Calculated surface energy and mean nearest-neighbour distance of films with (11-20) faces

I used SevenNet 0.13.0 with SevenNet-0 to calculate the surface energy and mean nearest-neighbour distance of 11 films with (11-20) faces, and the table lists the results.

| crystal | crystal structure | film | surface energy (J/m²) | mean nearest-neighbour distance (Å) |
|---|---|---|---|---|
| Bi(11-20) | R-3m | 6.9 Å | 0.3 | 3.04 |
| Al3Cu(11-20) | R-3m | 5.7 Å | 0.9 | 2.52 |
| GaP(11-20) | wurtzite | 9.6 Å | 0.6 | 2.36 |
| Zn2SeS(11-20) | R3m | 7.8 Å | 0.4 | 2.34 |
| HfTiN2(11-20) | P-6m2 | 9.1 Å | 2.2 | 2.12 |
| NaInF4(11-20) | R-3m | 5.8 Å | 0.2 | 2.12 |
| LiBiO3(11-20) | R-3c | 8.1 Å | 0.9 | 1.98 |
| AlWN2(11-20) | P3m1 | 6.0 Å | 1.0 | 1.91 |
| CoPtO2(11-20) | R-3m | 7.0 Å | 0.6 | 1.91 |
| Li2F(11-20) | CdI2 type | 5.8 Å | 0.3 | 1.91 |
| TiO2(11-20) | P6_222 | 9.5 Å | 0.7 | 1.84 |

Bi(11-20) has the largest mean nearest-neighbour distance in the table, at 3.04 Å, while TiO2(11-20) has the smallest, at 1.84 Å. I find no clear connection between the surface energy and the mean nearest-neighbour distance of these crystals.